**Mean nearest-neighbour distance and density for crystals that contain sulfur**

The table lists the mean nearest-neighbour distance and density of 9 crystals that contain sulfur, calculated with PET-OMat-S in UPET. Mean atomic masses follow from the formulas, not from the calculations.

| crystal | structure | mean nearest-neighbour distance (Å) | density (g/cm³) | mean atomic mass (u) |
|---|---|---|---|---|
| Cd2SnTeS2 | Imm2 | 2.82 | 6.0 | 89.2 |
| SnSO | P4/nmm | 2.41 | 5.6 | 55.6 |
| KS | P6_3/mmc | 3.20 | 1.4 | 35.6 |
| CdZnS2 | Pm | 2.42 | 4.4 | 60.5 |
| Ta2SeSN2 | P4mm | 2.33 | 10.2 | 83.5 |
| BaHfS3 | P3m1 | 2.68 | 5.4 | 82.4 |
| SrLi2SnS4 | I-42m | 2.52 | 3.2 | 43.6 |
| ZnCr4CdS8 | F-43m | 2.40 | 4.0 | 45.9 |
| GeSnTeS | Cm | 2.66 | 5.3 | 87.8 |

A higher density tends to go with a higher mean atomic mass. The tendency fails for SnSO compared with GeSnTeS: density 5.6 g/cm³ against 5.3 g/cm³, yet mean atomic mass 55.6 u against 87.8 u, so its mean atomic mass is lower despite its higher density. Although its atoms are heavier, GeSnTeS is the less dense of the two because they take up more room: 27.320 Å³ per atom against 16.466 Å³ for SnSO. The density ranges from 1.4 g/cm³ for KS to 10.2 g/cm³ for Ta2SeSN2.